Formation energy, Young's modulus and transverse speed of sound of crystals that contain aluminium

The table below lists the formation energy, Young's modulus and transverse speed of sound of 13 crystals that contain aluminium, all calculated with MACE-MPA-0 in MACE 0.3.16.

| crystal | formation energy (eV/atom) | Young's modulus (GPa) | transverse speed of sound (km/s) |
|---|---|---|---|
| Sc5Al2N7 (R-3m) | −1.71 | 356.79 | 5.896 |
| ScAlGaN3 (P3m1) | −1.04 | 290.86 | 4.705 |
| YAl3O6 (R3) | −3.22 | 247.63 | 4.663 |
| Sc3AlGaInN6 (Cm) | −1.09 | 282.12 | 4.533 |
| CaMgAl4O8 (F-43m) | −3.08 | 168.49 | 4.298 |
| TiAlFeCo (F-43m) | −0.54 | 280.39 | 4.177 |
| Sc3AlO6 (Cm) | −3.45 | 144.65 | 3.978 |
| Al4As3P (Pc) | −0.52 | 98.13 | 3.349 |
| Al6Cu2Ru (I4/mmm) | −0.25 | 104.81 | 3.016 |
| Al2Pd9Ge (P4/mmm) | −0.53 | 151.54 | 2.394 |
| AlNiCuAg (P4mm) | −0.19 | 107.66 | 2.258 |
| LaTa2AlO8 (Cm) | −3.09 | 69.12 | 2.003 |
| Al3GaPt2 (Pn-3m) | −0.82 | 83.89 | 1.892 |

- The transverse speed of sound is highest for Sc5Al2N7, at 5.896 km/s, and lowest for Al3GaPt2, at 1.892 km/s.
- There is a general tendency for the transverse speed of sound to be higher in crystals whose Young's modulus is higher, even if not every pair follows it.
- Al2Pd9Ge and Al4As3P go against this tendency. Al2Pd9Ge has the higher Young's modulus (151.54 GPa against 98.13 GPa), yet its transverse speed of sound is lower: 2.394 km/s against 3.349 km/s.
- Among the crystals, 3 contain nitrogen. Their mean transverse speed of sound is 5.045 km/s, against 3.203 km/s for the others.